**Transverse speed of sound, mean nearest-neighbour distance, Fermi velocity and Poisson's ratio of crystals of three elements**

The table below lists the transverse speed of sound, mean nearest-neighbour distance, Fermi velocity and Poisson's ratio of 13 crystals of three elements, which I calculated with PBEsol in the unnamed code.

| crystal | structure | transverse speed of sound (km/s) | mean nearest-neighbour distance (Å) | mean Fermi velocity (×10⁵ m/s) | Poisson's ratio |
|---|---|---|---|---|---|
| La2CuPd | P4/mmm | 1.34 | 3.11 | 3.893 | 0.3980 |
| NbCu2Pt | P4/mmm | 1.41 | 2.66 | 2.983 | 0.4398 |
| GePb2C | P3m1 | 1.45 | 2.45 | 4.227 | 0.3562 |
| ZrTaCu | I4mm | 1.75 | 2.77 | 3.267 | 0.3952 |
| ZnNiPd2 | P4/mmm | 2.12 | 2.57 | 2.771 | 0.3805 |
| Cu2AgRu | P3m1 | 2.37 | 2.57 | 4.202 | 0.3561 |
| SrMgGe | P-6m2 | 2.47 | 2.92 | 2.903 | 0.2424 |
| ZrTaGe2 | P4/mmm | 2.54 | 2.64 | 4.575 | 0.3133 |
| TiIr2W | P4/mmm | 2.69 | 2.73 | 4.206 | 0.3142 |
| TaRuGe | P-6m2 | 2.69 | 2.58 | 5.881 | 0.3255 |
| AlIr2W | P4/mmm | 3.15 | 2.63 | 7.936 | 0.2538 |
| ZrCuN2 | P3m1 | 3.30 | 2.00 | 2.481 | 0.3411 |
| W2SiC | P-6m2 | 3.61 | 2.29 | 4.887 | 0.2524 |

No crystal in the table exceeds W2SiC in transverse speed of sound (3.61 km/s), and none falls below La2CuPd (1.34 km/s). I see a tendency for the Poisson's ratio to run against the transverse speed of sound: where the transverse speed of sound is higher, the Poisson's ratio is mostly lower. One exception is ZrCuN2: its transverse speed of sound is higher than that of SrMgGe (3.30 km/s against 2.47 km/s), yet its Poisson's ratio is higher (0.3411 against 0.2424). Taking only the 3 crystals that contain tungsten, I get a mean transverse speed of sound of 3.15 km/s, compared with 2.14 km/s for all other entries.